This table gives mean nearest-neighbour distance and layer spacing for 8 sheets that contain hafnium. The values are not measured. They were calculated with PBE+D3(BJ), using GPAW.

```
crystal         form  mean nearest-neighbour distance (Å)  layer spacing (Å)
HfSbCl      3 layers                                 2.74               7.57
Hf3Te3Se2S  2 layers                                 2.69               6.37
Hf2TeSe3    2 layers                                 2.70               6.30
Hf3TeSe5    2 layers                                 2.68               6.25
HfSn2Se5S   2 layers                                 2.66               6.07
HfPtSe3S    4 layers                                 2.52               5.91
Hf2VS6      2 layers                                 2.45               5.70
ZrHfTiS6    2 layers                                 2.46               5.69
```

Among these crystals, the mean nearest-neighbour distance ranges from 2.45 Å for Hf2VS6 to 2.74 Å for HfSbCl. In general, the layer spacing is larger where the mean nearest-neighbour distance is larger, although there are exceptions. The tendency does not hold for Hf2TeSe3 and Hf3Te3Se2S. For Hf2TeSe3, the mean nearest-neighbour distance is 2.70 Å and the layer spacing is 6.30 Å. For Hf3Te3Se2S, they are 2.69 Å and 6.37 Å. So Hf2TeSe3 has the larger mean nearest-neighbour distance but the smaller layer spacing.